**Computed effective hole mass, band gap and density: crystals that contain zinc**

The table lists effective hole mass, band gap and density for 9 crystals that contain zinc, calculated with PBEsol in VASP. Not every crystal here is known to be makeable. Calculations of this kind cannot settle that, and some of these crystals exist only on paper.

| crystal | structure | hole mass (mₑ) | band gap (eV) | density (g/cm³) |
|---|---|---|---|---|
| MgZnGe2O4 | Cm | 0.79 | 1.156 | 4.834 |
| Na2ZnSe2 | Ibam | 0.50 | 1.833 | 3.838 |
| Mg2ZnCdSeS3 | Cm | 0.48 | 1.977 | 3.622 |
| Zn3Cd2S5 | R3m | 0.41 | 1.352 | 4.517 |
| Mg3ZnCdTe5 | Pm | 0.33 | 1.412 | 4.550 |
| ZnCdSiTe4 | Aem2 | 0.30 | 1.365 | 5.435 |
| Zn6TeSe3S2 | C2 | 0.26 | 1.278 | 5.134 |
| Zn3CdTeSe2S | Cm | 0.22 | 0.793 | 5.356 |
| Zn3Te2S | P3m1 | 0.18 | 0.366 | 5.360 |

The effective hole mass is largest for MgZnGe2O4, at 0.79 mₑ, and smallest for Zn3Te2S, at 0.18 mₑ. Where the density is higher, the effective hole mass is usually smaller. An exception: MgZnGe2O4 has a higher density than Mg2ZnCdSeS3 (4.834 g/cm³ against 3.622 g/cm³), while its effective hole mass is larger (0.79 mₑ against 0.48 mₑ). ZnCdSiTe4 is also an exception. Its density is higher than that of Zn3CdTeSe2S (5.435 g/cm³ against 5.356 g/cm³), yet its effective hole mass is larger (0.30 mₑ against 0.22 mₑ). Split by whether they contain tellurium, the crystals give mean effective hole mass values of 0.26 mₑ (5 crystals) and 0.55 mₑ (the rest).